# Calculated outward shift of the neighbours, maximum shift of a host atom and density of states near the Fermi level of point defects in crystals that contain aluminium

Listed here are the outward shift of the neighbours, maximum shift of a host atom and density of states near the Fermi level of 8 point defects in crystals that contain aluminium, each value calculated with r2SCAN in the unnamed plane-wave code.

\begin{tabular}{lrrrrr}
\hline
crystal & crystal structure & defect & mean outward shift of neighbours (Å) & max. shift of a host atom (Å) & DOS within 0.4 eV of the Fermi level (states/eV per atom) \\
\hline
Al3Cu & C2/m & Al-on-Cu antisite, cell of 48 atoms & 0.043 & 0.070 & 0.3 \\
Al3Cu2 & P-3m1 & Al vacancy (6-fold site), cell of 44 atoms & -0.067 & 0.073 & 0.2 \\
HfNbAl6 & C2/m & Al vacancy (next to 8 Al, 2 Hf and 2 Nb), cell of 47 atoms & -0.017 & 0.079 & 0.3 \\
La2Al2I & P6\_3/mmc & I vacancy, cell of 39 atoms & -0.074 & 0.097 & 0.5 \\
Al8CoCuRu2 & P4/mmm & Cu-on-Al antisite, cell of 24 atoms & -0.045 & 0.135 & 0.3 \\
Nb2Al3Ni & P6\_3/mmc & Al vacancy, cell of 35 atoms & -0.028 & 0.138 & 0.6 \\
BaAl2 & cubic Laves & Al vacancy, cell of 23 atoms & 0.184 & 0.211 & 0.5 \\
Y3Ti3Al2C2 & P4mm & Al vacancy (8-fold site), cell of 29 atoms & 0.016 & 0.226 & 0.8 \\
\hline
\end{tabular}

Where the density of states near the Fermi level is higher, the maximum shift of a host atom tends to be larger too. One deviation concerns the Al-on-Cu antisite in Al3Cu and the Al vacancy in Al3Cu2: with 0.3 states/eV per atom against 0.2 states/eV per atom, the Al-on-Cu antisite in Al3Cu has the higher density of states near the Fermi level, yet its maximum shift of a host atom, 0.070 Å, is smaller than the 0.073 Å of the Al vacancy in Al3Cu2. No crystal here has a maximum shift of a host atom above that of the Al vacancy in Y3Ti3Al2C2 (0.226 Å) or below that of the Al-on-Cu antisite in Al3Cu (0.070 Å).